The table below lists the density of states near the Fermi level and Fermi velocity of 9 crystals of three elements, all calculated with revPBE in GPAW 26.7.0. Before these runs, the structures had been relaxed using PBEsol.

```
crystal           DOS within 0.2 eV of the Fermi level (states/eV per atom)  mean Fermi velocity (×10⁵ m/s)
ZrTiN2 (P4/mmm)                                                        0.41                             7.5
NbW2Mo (Cmm2)                                                          0.42                             7.3
TiMoN2 (P4/mmm)                                                        0.58                             5.5
TiWSi2 (Imm2)                                                          0.36                             5.3
In2SbN (P3m1)                                                          0.37                             4.9
InBSb2 (P3m1)                                                          0.24                             4.8
Ta2CuRu (I4/mmm)                                                       0.71                             4.7
AuSbTe2 (P3m1)                                                         0.30                             4.2
Zr2CuPt (P4/mmm)                                                       0.91                             3.7
```

The highest density of states near the Fermi level in the table was found for Zr2CuPt, at 0.91 states/eV per atom. The lowest density of states near the Fermi level was that of InBSb2, at 0.24 states/eV per atom. No clear tendency linked the Fermi velocity to the density of states near the Fermi level among these crystals. Averaged over the 3 crystals that contain antimony, the density of states near the Fermi level was 0.30 states/eV per atom, against 0.56 states/eV per atom for the rest.